# Comparison of crystals of three elements by maximum atomic spin moment and volume per atom

Runs with PBE+U in VASP give the maximum atomic spin moment and volume per atom of 9 crystals of three elements shown below.

| crystal | structure | max. spin moment of an atom (μB) | volume per atom (Å³) |
|---|---|---|---|
| Eu2Ni3Ge2 | Pmma | 6.75 | 19.44 |
| EuAl8Ga4 | I4/mmm | 6.73 | 18.84 |
| Fe2Co3O6 | Pnnm | 4.15 | 11.78 |
| V2In3O9 | P2_1 | 1.03 | 12.71 |
| Eu5Zn2Ga7 | Cmcm | 6.75 | 24.07 |
| MnSnF4 | C2/c | 4.66 | 17.87 |
| GdCu10P4 | C2/m | 6.92 | 13.96 |
| Cr2Co3O8 | Cmce | 2.56 | 11.04 |
| K3FeF6 | Fm-3m | 4.42 | 17.82 |

The largest maximum atomic spin moment belongs to GdCu10P4 (6.92 μB), the smallest to V2In3O9 (1.03 μB). Sorting by volume per atom roughly sorts by maximum atomic spin moment too: the larger the volume per atom, the larger the maximum atomic spin moment, on the whole. Exceptions exist, among them EuAl8Ga4 and GdCu10P4. The volume per atom of EuAl8Ga4 is larger (18.84 Å³ versus 13.96 Å³), while its maximum atomic spin moment is smaller (6.73 μB versus 6.92 μB). Averaged over the 3 crystals that contain oxygen, the maximum atomic spin moment is 2.58 μB. The others average 6.04 μB.